### Table of net spin moment per atom, work function and surface energy for films that contain cobalt

The table below lists the net spin moment per atom, work function and surface energy of 7 films that contain cobalt, all calculated with PBE in VASP 6.6.1.

<table>
<tr><th>crystal</th><th>crystal structure</th><th>film</th><th>net moment per atom (μB)</th><th>work function (eV)</th><th>surface energy (J/m²)</th></tr>
<tr><td>MnFe2Co(010)</td><td>Imm2</td><td>4.0 Å</td><td>2.63</td><td>4.57</td><td>2.267</td></tr>
<tr><td>FeCo(11-20)</td><td>WC type</td><td>6.2 Å</td><td>2.23</td><td>4.23</td><td>2.060</td></tr>
<tr><td>Co2Pd(10-10)</td><td>P6_3/mmc</td><td>3.6 Å</td><td>1.42</td><td>4.47</td><td>1.821</td></tr>
<tr><td>Co4Ni2Rh(11-20)</td><td>R3m</td><td>5.1 Å</td><td>1.37</td><td>4.42</td><td>2.216</td></tr>
<tr><td>Co2CuAg(110)</td><td>P4mm</td><td>3.8 Å</td><td>0.95</td><td>4.67</td><td>1.547</td></tr>
<tr><td>LiCoO2(110)</td><td>P4/mmm</td><td>8.3 Å</td><td>0.59</td><td>4.66</td><td>0.233</td></tr>
<tr><td>CoNiCuSn(010)</td><td>P2_1/m</td><td>4.3 Å</td><td>0.45</td><td>4.45</td><td>1.097</td></tr>
</table>

Crystals with a higher surface energy mostly have a larger net spin moment per atom as well, though not in every case. This does not hold for Co4Ni2Rh(11-20) and FeCo(11-20), though: the surface energy of Co4Ni2Rh(11-20) is higher (2.216 J/m² compared with 2.060 J/m²), yet its net spin moment per atom is smaller than that of FeCo(11-20) (1.37 μB compared with 2.23 μB). The largest net spin moment per atom belongs to MnFe2Co(010) (2.63 μB), the smallest to CoNiCuSn(010) (0.45 μB).